The effective electron mass, Young's modulus, volume per atom and band gap of 6 crystals of two elements were calculated with PW91, using GPAW, and are collected in the table.

| crystal | electron mass (mₑ) | Young's modulus (GPa) | volume per atom (Å³) | band gap (eV) |
|---|---|---|---|---|
| ZnTe (zinc blende) | 0.08 | 58.7 | 29.2 | 1.1 |
| ZnSe (zinc blende) | 0.09 | 71.8 | 23.4 | 1.1 |
| InP (zinc blende) | 0.04 | 81.4 | 26.2 | 0.4 |
| ZnS (zinc blende) | 0.17 | 87.0 | 20.1 | 2.0 |
| GaP (zinc blende) | 0.09 | 122.9 | 21.2 | 1.4 |
| AlN (wurtzite) | 0.30 | 301.4 | 10.7 | 4.1 |

On the whole, the Young's modulus is lower where the volume per atom is larger. InP and ZnSe go against this: InP has the larger volume per atom (26.2 Å³ against 23.4 Å³), yet its Young's modulus is higher (81.4 GPa against 71.8 GPa). The Young's modulus decreases steadily down the group in ZnS 87.0 GPa, ZnSe 71.8 GPa, ZnTe 58.7 GPa. The extremes of Young's modulus are AlN with 301.4 GPa and ZnTe with 58.7 GPa.